Lattice parameter a, formation energy, band gap and density of crystals of space group R3m that contain sulfur

This table holds calculated values of lattice parameter a, formation energy, band gap and density for 8 crystals of space group R3m that contain sulfur. The calculations used r2SCAN+D4 and were run in VASP.

| crystal | a (Å) | formation energy (eV/atom) | band gap (eV) | density (g/cm³) |
|---|---|---|---|---|
| GaS | 3.579 | −0.819 | 1.973 | 3.90 |
| InBiS3 | 3.906 | −0.625 | 1.513 | 5.72 |
| BiSbTe2S | 4.211 | −0.212 | 1.023 | 6.68 |
| Sb2TeSeS | 4.070 | −0.229 | 0.837 | 5.73 |
| BiSbS3 | 3.953 | −0.380 | 0.817 | 5.59 |
| ZnIn2S4 | 3.879 | −0.814 | 0.610 | 4.40 |
| ZnCd2HgSe2S2 | 4.150 | −0.663 | 0.547 | 5.81 |
| CdHgSeS | 4.252 | −0.504 | 0.188 | 6.48 |

The density and the lattice parameter a tend to move together. Where the density is higher, the lattice parameter a is mostly larger too. InBiS3 and BiSbS3 go against this tendency. InBiS3 has the higher density (5.72 g/cm³ against 5.59 g/cm³), yet its lattice parameter a, 3.906 Å, is smaller than that of BiSbS3, 3.953 Å. At the top of the lattice parameter a range stands CdHgSeS with 4.252 Å. At the bottom stands GaS with 3.579 Å.